Calculations with MACE-MPA-0 in MACE 0.3.16 yield the substitution energy, change in volume per atom and distance to the site's neighbours of 14 point defects in crystals that contain palladium, which the table collects.

\begin{tabular}{lrrrrr}
\hline
crystal & crystal structure & defect & substitution energy (eV) & change in volume (\%) & mean distance to neighbours (Å) \\
\hline
BaPd5 & P6/mmm & Cs-doped, cell of 36 atoms & 2.8 & 0.26 & 3.50 \\
LaPd2Ge2 & I4/mmm & Sr-doped, cell of 25 atoms & 0.8 & 0.54 & 3.38 \\
Mg2AgPd & P4/mmm & Pb-doped, cell of 32 atoms & 0.6 & 2.22 & 3.14 \\
PdPb2 & I4/mcm & Ag-doped, cell of 24 atoms & 0.7 & 1.14 & 3.06 \\
ZrPd7As2 & I4/mmm & Nb-doped, cell of 50 atoms & 1.8 & -0.34 & 2.82 \\
LiPd2Sn & Heusler & Fe-doped, cell of 32 atoms & 1.8 & -0.70 & 2.73 \\
CaPdBr6 & R-3 & Ag-doped, cell of 32 atoms & 1.1 & 1.32 & 2.71 \\
Cu4Pd & C2/m & Au-doped, cell of 30 atoms & 0.3 & 0.69 & 2.66 \\
Fe6PdPt & P4/mmm & Cr-doped, cell of 32 atoms & 0.1 & 0.09 & 2.64 \\
Al3Pd4Ge & R3 & Ga-doped, cell of 32 atoms & -0.6 & -0.16 & 2.63 \\
KPd2O3 & R-3m & Sr-doped, cell of 48 atoms & -2.0 & -1.23 & 2.62 \\
PdSe2 & Pa-3 & Co-doped, cell of 24 atoms & 0.2 & -2.96 & 2.42 \\
BaNaPdH3 & P6\_3/mmc & Li-doped, cell of 36 atoms & -0.3 & -1.54 & 2.23 \\
Mg2Pd3O8 & P6\_3mc & Cu-doped, cell of 26 atoms & 0.2 & 0.48 & 2.05 \\
\hline
\end{tabular}

The highest substitution energy in the table belongs to Cs-doped BaPd5, the lowest substitution energy to Sr-doped KPd2O3. The distance to the site's neighbours and the substitution energy mostly rise together: crystals with a larger distance to the site's neighbours usually show a higher substitution energy. Ga-doped Al3Pd4Ge and Cu-doped Mg2Pd3O8 go against this tendency: Ga-doped Al3Pd4Ge has the larger distance to the site's neighbours of the two (2.63 Å against 2.05 Å), yet its substitution energy, −0.6 eV, is lower than that of Cu-doped Mg2Pd3O8, 0.2 eV. Pb-doped Mg2AgPd and Fe-doped LiPd2Sn form a second exception: Pb-doped Mg2AgPd has the larger distance to the site's neighbours (3.14 Å against 2.73 Å), yet its substitution energy is lower (0.6 eV against 1.8 eV). Although the distance to the site's neighbours of Au-doped Cu4Pd (2.66 Å) is close to that of Sr-doped KPd2O3 (2.62 Å), their substitution energies differ clearly, at 0.3 eV and −2.0 eV.

The defect energies apply to neutral defects, with atoms exchanged with the pure elements.